Here we have 10 crystals that contain hafnium. Their density of states near the Fermi level and minimum optical phonon frequency were computed with HSE06, using the unnamed plane-wave code.

| crystal | DOS within 0.2 eV of the Fermi level (states/eV per atom) | min. optical phonon at Γ (cm⁻¹) |
|---|---|---|
| Hf2TiN (Cmmm) | 0.39 | 97.67 |
| Hf2TiC3 (I4/mmm) | 0.09 | 138.55 |
| Hf2Ni (I4/mcm) | 0.42 | 91.04 |
| HfTi3CN3 (Pm-3m) | 0.30 | 206.90 |
| HfTiC2 (R-3m) | 0.10 | 198.34 |
| Hf2GaC (R-3m) | 0.23 | 116.58 |
| HfNbMo2N4 (P4/mmm) | 0.46 | -262.41 |
| HfMo2N (Cmmm) | 0.53 | 99.45 |
| ScHfAl (P4/nmm) | 0.68 | 54.84 |
| Hf2AlC (R-3m) | 0.20 | 135.73 |

There is a clear tendency in the table for a higher density of states near the Fermi level to come with a lower minimum optical phonon frequency. The tendency does not hold for HfTi3CN3 and Hf2TiC3. The density of states near the Fermi level is 0.30 states/eV per atom for HfTi3CN3 and 0.09 states/eV per atom for Hf2TiC3, while the minimum optical phonon frequency is 206.90 cm⁻¹ and 138.55 cm⁻¹ respectively, so the minimum optical phonon frequency of HfTi3CN3 is higher. The same thing happens with HfMo2N and Hf2Ni. Here HfMo2N has the higher density of states near the Fermi level, 0.53 states/eV per atom against 0.42 states/eV per atom, yet its minimum optical phonon frequency is higher: 99.45 cm⁻¹ for HfMo2N and 91.04 cm⁻¹ for Hf2Ni. The minimum optical phonon frequency runs from -262.41 cm⁻¹ for HfNbMo2N4 up to 206.90 cm⁻¹ for HfTi3CN3. Whenever you see a negative value among the phonon frequencies here, read it as an imaginary frequency. That is the sign that the structure is unstable in this form.